Calculated values of effective electron mass, band gap and effective hole mass for crystals of four elements

The table lists the effective electron mass, band gap and effective hole mass of 7 crystals of four elements, which we calculate with PBE+D4 in CP2K. We relax the crystal structures with PBEsol before these calculations. The formula alone gives the mean atomic mass, so this column is not a calculated result.

| crystal | structure | electron mass (mₑ) | band gap (eV) | hole mass (mₑ) | mean atomic mass (u) |
|---|---|---|---|---|---|
| Al4Ga4SbAs7 | Pm | 0.060 | 0.42 | 0.1 | 65 |
| Al3GaIn8P12 | P1 | 0.104 | 1.14 | 0.2 | 60 |
| Al3InAs3P | Pm | 0.287 | 1.14 | 0.2 | 56 |
| AlGa5P4N2 | Cm | 0.120 | 0.32 | 0.3 | 44 |
| Mg2AlTlI8 | Cmmm | 0.474 | 0.30 | 0.5 | 108 |
| Ga3InC6N12 | R3 | 0.943 | 1.94 | 1.8 | 26 |
| GaInC3N6 | R3c | 0.931 | 2.05 | 1.9 | 28 |

We see mean atomic mass and band gap move in opposite directions in most rows: a crystal with a higher mean atomic mass usually has a smaller band gap. The tendency does not hold for Al3GaIn8P12 and AlGa5P4N2. Although Al3GaIn8P12 has the higher mean atomic mass of the two, 60 u against 44 u, its band gap of 1.14 eV is larger than the 0.32 eV of AlGa5P4N2. The mean band gap comes to 1.57 eV for the 4 crystals that contain indium and to 0.35 eV for the others. Of all entries, GaInC3N6 shows the largest band gap (2.05 eV) and Mg2AlTlI8 the smallest band gap (0.30 eV).